Ionisation energy, band gap and electron affinity for films that contain sulfur

For 10 films that contain sulfur I ran HSE06@PBE calculations in GPAW. The table shows the resulting ionisation energy, band gap and electron affinity. All geometries had been relaxed with PBEsol before I ran these calculations.

```
crystal          crystal structure    film  ionisation energy (eV)  band gap (eV)  electron affinity (eV)
LiGaSeS(100)                Pmn2_1   5.8 Å                   6.549            2.9                   3.664
Te8S(100)                       C2   7.4 Å                   5.066            1.2                   3.818
ZnCdSeS(11-20)                 R3m   6.0 Å                   6.418            2.8                   3.641
BaSnS2(010)                 P2_1/c  12.0 Å                   4.118            2.4                   1.712
GaInS3(010)                     Cc  13.3 Å                   6.663            2.6                   4.087
Na2In3AgS6(010)               C2/m  17.0 Å                   5.591            2.2                   3.436
ZnGaPS(11-20)                  R3m   5.7 Å                   6.264            2.0                   4.266
MgZn2S3(100)                 I-4m2   7.7 Å                   7.044            3.9                   3.184
SnS2(110)                    I-42d  12.2 Å                   7.240            2.6                   4.657
ZnCd2SeS2(100)                Imm2   4.1 Å                   6.553            3.2                   3.391
```

Of all the entries, MgZn2S3(100) comes out with the largest band gap (3.9 eV), while the smallest band gap belongs to Te8S(100) (1.2 eV). The ionisation energy and the band gap follow each other fairly well: a higher ionisation energy mostly means a larger band gap, with some exceptions. I'd point to SnS2(110) and ZnCd2SeS2(100) as one exception. The ionisation energy is 7.240 eV for SnS2(110) and 6.553 eV for ZnCd2SeS2(100), while the band gap is 2.6 eV for SnS2(110) and 3.2 eV for ZnCd2SeS2(100), so the band gap of SnS2(110) is smaller despite its higher ionisation energy. A further case is GaInS3(010) against LiGaSeS(100). Although GaInS3(010) has the higher ionisation energy (6.663 eV vs. 6.549 eV), the band gap of GaInS3(010) is smaller than that of LiGaSeS(100), 2.6 eV vs. 2.9 eV.